Work function, surface energy and density of states near the Fermi level for a set of films with (001) faces that contain gallium

PBEsol calculations in VASP 6.6.1 give the work function, surface energy and density of states near the Fermi level of the 9 films with (001) faces that contain gallium listed here.

```
crystal       crystal structure    film  work function (eV)  surface energy (J/m²)  DOS within 0.2 eV of the Fermi level (states/eV per atom)
V4GaS8(001)               F-43m  14.4 Å               5.251                   0.38                                                       0.53
GaP(001)              rock salt   5.1 Å               5.306                   0.51                                                       0.59
GaMo4S8(001)              F-43m   4.8 Å               4.790                   0.57                                                       0.37
GaAlP2(001)                Pmmn  21.6 Å               4.953                   0.68                                                       0.39
NbGaSi2(001)               P2_1  10.0 Å               4.418                   1.00                                                       0.41
Al4Ga(001)                 C2/m   6.1 Å               4.258                   1.06                                                       0.44
GaAu(001)                  Pnma  12.7 Å               4.370                   1.08                                                       0.34
Ga4Ru3(001)                C2/m   4.8 Å               4.303                   1.62                                                       1.21
GaPd2(001)                 Pnma   3.9 Å               4.687                   1.72                                                       0.62
```

The work function mostly falls as the surface energy rises: a higher surface energy tends to mean a smaller work function. Against this tendency, GaPd2(001) has a higher surface energy than Al4Ga(001) (1.72 J/m² against 1.06 J/m²) and yet a larger work function (4.687 eV against 4.258 eV).